**Work function and density of states near the Fermi level computed for films that contain titanium**

The work function and density of states near the Fermi level given here for 8 films that contain titanium are results of WC calculations carried out with SIESTA 5.4.2. The crystal structures were relaxed with r2SCAN before these calculations.

| crystal | crystal structure | film | work function (eV) | DOS within 0.2 eV of the Fermi level (states/eV per atom) |
|---|---|---|---|---|
| TiMoC2(11-20) | R-3m | 4.5 Å | 4.08 | 0.41 |
| TiGe2(001) | Fddd | 10.9 Å | 4.02 | 0.75 |
| ZrTiSi3Ge(100) | C2 | 4.3 Å | 3.88 | 0.45 |
| TiSe(11-20) | NiAs type | 5.0 Å | 3.86 | 1.05 |
| ZrTiSi4(010) | P-1 | 10.0 Å | 3.66 | 0.53 |
| TiSiGe(010) | Fdd2 | 8.6 Å | 3.61 | 0.72 |
| ZrTiNbN3(110) | I4mm | 6.6 Å | 2.53 | 0.42 |
| HfTiN2(010) | Pmmn | 8.7 Å | 2.26 | 0.41 |

The density of states near the Fermi level and the work function do not appear to be related in any clear way here. The work function ranges from 2.26 eV for HfTiN2(010) to 4.08 eV for TiMoC2(11-20).